For 9 crystals that contain phosphorus, the table gives the densities as calculated with r2SCAN in the unnamed code. The column of mean atomic mass follows from the chemical formula and was not calculated.

| crystal | structure | density (g/cm³) | mean atomic mass (u) |
|---|---|---|---|
| AlGa2InP4 | R3m | 3.88 | 51 |
| MgSnAsP | R3m | 3.90 | 62 |
| BaP | P-6m2 | 4.12 | 84 |
| KCd4P3 | R-3m | 4.92 | 73 |
| Ga6As3P2N | P31m | 5.07 | 60 |
| LiPbP | P4_2/mmc | 5.19 | 82 |
| Ga2In2Sb3P | R3m | 5.33 | 96 |
| HfTiSbP | P3m1 | 8.16 | 95 |
| Ta2NbP3 | P-62c | 8.46 | 91 |

The density ranges from 3.88 g/cm³ for AlGa2InP4 to 8.46 g/cm³ for Ta2NbP3. As a tendency, the density is higher in those crystals whose mean atomic mass is higher. The tendency does not hold for BaP and Ga6As3P2N. Although BaP has a higher mean atomic mass (84 u, compared with 60 u), its density is lower: 4.12 g/cm³ against 5.07 g/cm³. The volume per atom of BaP is 33.93 Å³, while that of Ga6As3P2N is 19.64 Å³. This difference outweighs the heavier atoms of BaP and makes it the less dense crystal.

Some of these crystals exist only on paper, and calculations of this kind do not reveal which of them can be made.